Computed minimum direct gaps for crystals of space group P6_3/mmc

The minimum direct gaps in this table rest on calculations with GLLB-SC in GPAW 26.7.0 and cover 10 crystals of space group P6_3/mmc. A separate method, rev-vdW-DF2, supplies the relaxed crystal structures used here. The formula gives the mean atomic mass directly. It is not an outcome of the calculations.

```
crystal  mean atomic mass (u)  minimum direct gap (eV)
BN                      12.41                    6.375
SiC                     20.05                    2.265
AlN                     20.49                    4.566
GaN                     41.87                    3.044
GeC                     42.32                    1.644
MoS2                    53.36                    2.034
WO2                     71.95                    1.977
WS2                     82.65                    2.193
MoSe2                   84.63                    1.803
MoTe2                  117.05                    1.372
```

The table places BN at the top in minimum direct gap with 6.375 eV and MoTe2 at the bottom with 1.372 eV. The table shows a tendency for the mean atomic mass to be lower when the minimum direct gap is larger. Against the trend, the mean atomic mass of WS2 is higher than that of GeC, 82.65 u against 42.32 u, although its minimum direct gap is larger, 2.193 eV against 1.644 eV. A mean minimum direct gap of 4.662 eV holds for the 3 crystals that contain nitrogen, against 1.898 eV for the rest.